# Log entry: effective electron mass and band gap of crystals of four elements

Calculated values, r2SCAN in VASP: effective electron mass and band gap for 16 crystals of four elements, one row per crystal.

| crystal | electron mass (mₑ) | band gap (eV) |
|---|---|---|
| Sr2RuBiO6 (Fm-3m) | 1.74 | 0.36 |
| LaGeNO2 (I2_12_12_1) | 0.35 | 0.43 |
| Al2GaInSb4 (P-42m) | 0.13 | 0.60 |
| Li7Mn4RhO12 (C2) | 2.36 | 0.67 |
| Cd6Te4SeS (P3) | 0.10 | 0.86 |
| ZrSnPb2S6 (Cm) | 0.93 | 1.49 |
| Y3Sc2In3N8 (Cm) | 0.42 | 1.58 |
| ZnGa4CdSe8 (C2) | 0.17 | 1.93 |
| NaLuSeS (I4_1md) | 0.37 | 2.31 |
| Cs2KAsI6 (Fm-3m) | 0.41 | 2.37 |
| CaZn6CdS8 (P-42m) | 0.20 | 2.46 |
| KYSn2O6 (Fm-3m) | 0.24 | 2.49 |
| MgGeSnO5 (Amm2) | 0.30 | 2.58 |
| ZrSiPb2O6 (Amm2) | 0.32 | 2.79 |
| TiSnPb2O6 (I4/m) | 0.37 | 2.81 |
| CaMnC2O6 (R-3) | 1.54 | 3.37 |

The effective electron mass of Li7Mn4RhO12, 2.36 mₑ, is the largest effective electron mass here, while that of Cd6Te4SeS, 0.10 mₑ, is the smallest effective electron mass. Sorting by the band gap does not bring the effective electron mass into any recognisable order. A caveat: calculations of this kind don't show which of these crystals can be made, and a few exist only in theory.